The values in the table are computed ones: the effective electron mass, effective hole mass and band gap of 6 crystals of space group P-3m1, from LDA runs in GPAW with local orbitals. Before these calculations, the structures had already been relaxed with r2SCAN+rVV10. The mean atomic mass is not a calculated property here. It is taken straight from the composition given by the formula.

| crystal | electron mass (mₑ) | hole mass (mₑ) | band gap (eV) | mean atomic mass (u) |
|---|---|---|---|---|
| Sc2Ge2Se5 | 0.23 | 1.04 | 0.74 | 70.00 |
| In2Ge2S5 | 0.28 | 0.64 | 0.37 | 59.47 |
| GeAs4Te6S | 0.15 | 0.27 | 0.36 | 97.50 |
| Ge2Bi2Se5 | 0.15 | 0.21 | 0.37 | 106.45 |
| GeBi4Te6S | 0.20 | 0.17 | 0.43 | 142.18 |
| GeH | 0.06 | 0.10 | 0.85 | 36.82 |

Most crystals with a larger effective electron mass also show a larger effective hole mass, but this holds as a tendency rather than a rule. The tendency does not hold for GeBi4Te6S and GeAs4Te6S. The effective electron mass of GeBi4Te6S is larger, 0.20 mₑ compared with 0.15 mₑ, but its effective hole mass, 0.17 mₑ, is smaller than that of GeAs4Te6S, 0.27 mₑ.

With LDA, calculated band gaps usually come out smaller than those found by measurement.